## Table of extinction coefficient at 193 nm and median optical transition energy for crystals that contain oxygen

We now look at 8 crystals that contain oxygen. Their extinction coefficient at 193 nm and median optical transition energy, as given below, come from r2SCAN (shifted to the evGW0@PBEsol gap) calculations carried out in VASP 6.6.1.

| crystal | extinction coefficient at 193 nm | median optical transition energy (eV) |
|---|---|---|
| Ba2ZrTiO6 (P4/mmm) | 0.87 | 10.1 |
| Sr2ZrTiO6 (P4/mmm) | 1.19 | 10.0 |
| LaSO (Cmce) | 0.49 | 9.8 |
| Ca2ZrTiO6 (P4/mmm) | 0.90 | 9.6 |
| SrBi2O6 (P-31m) | 0.56 | 8.9 |
| LaSeO (Cmce) | 1.21 | 8.2 |
| Ba2TaBiO6 (C2/m) | 1.43 | 8.1 |
| ZrTiPb2O6 (P4/mmm) | 1.66 | 7.0 |

The median optical transition energy ranges from 7.0 eV for ZrTiPb2O6 up to 10.1 eV for Ba2ZrTiO6. There is a general tendency for the extinction coefficient at 193 nm to be lower in crystals whose median optical transition energy is higher. Not every pair follows this. Although Sr2ZrTiO6 has a higher median optical transition energy than SrBi2O6 (10.0 eV against 8.9 eV), its extinction coefficient at 193 nm is higher (1.19 against 0.56). Ba2ZrTiO6 and LaSO form a further exception. The median optical transition energy of Ba2ZrTiO6 is higher (10.1 eV against 9.8 eV for LaSO), while the extinction coefficient at 193 nm of Ba2ZrTiO6 is higher, with 0.87 against 0.49.